Below are the volume per atom and band gap for 15 crystals of space group C2/m that contain tin. I obtained every value from PBE calculations run in Quantum ESPRESSO.

| crystal | volume per atom (Å³) | band gap (eV) |
|---|---|---|
| Ge3SnO8 | 10.315 | 0.85 |
| Mg2SiSn2O8 | 11.757 | 2.28 |
| Mg2GeSn2O8 | 12.200 | 2.05 |
| Mg2HfSn2O8 | 12.973 | 2.25 |
| HfSnO4 | 14.274 | 3.11 |
| Ni3Sn4 | 18.320 | 0.00 |
| Y2AlGe2Sn | 22.246 | 0.00 |
| Mg3Sn2PbSe6 | 24.878 | 0.55 |
| Si2Sn | 24.996 | 0.26 |
| Ge3Sn4 | 25.499 | 0.00 |
| SiGe2Sn | 25.683 | 0.00 |
| In2AuSn2 | 25.689 | 0.00 |
| In4Sn | 27.099 | 0.00 |
| SiGeSn2 | 28.643 | 0.00 |
| Sn6Te3Se2S | 29.639 | 0.00 |

Of the crystals in the table, Sn6Te3Se2S has the largest volume per atom (29.639 Å³) and Ge3SnO8 the smallest volume per atom (10.315 Å³). I see a general tendency for a larger band gap to go with a smaller volume per atom. I note an exception in HfSnO4 compared with Ge3SnO8: its band gap is larger (3.11 eV versus 0.85 eV), while its volume per atom is larger (14.274 Å³ versus 10.315 Å³). Si2Sn and Ni3Sn4 break the tendency as well. In my results Si2Sn has the larger band gap, 0.26 eV against 0.00 eV for Ni3Sn4, while its volume per atom of 24.996 Å³ is larger than the 18.320 Å³ I obtained for Ni3Sn4. Among the crystals that contain oxygen, 5 in all, the volume per atom averages 12.304 Å³, against 25.269 Å³ for the others.

The densities here are likely slightly too low, since PBE usually gives volumes slightly larger than measured.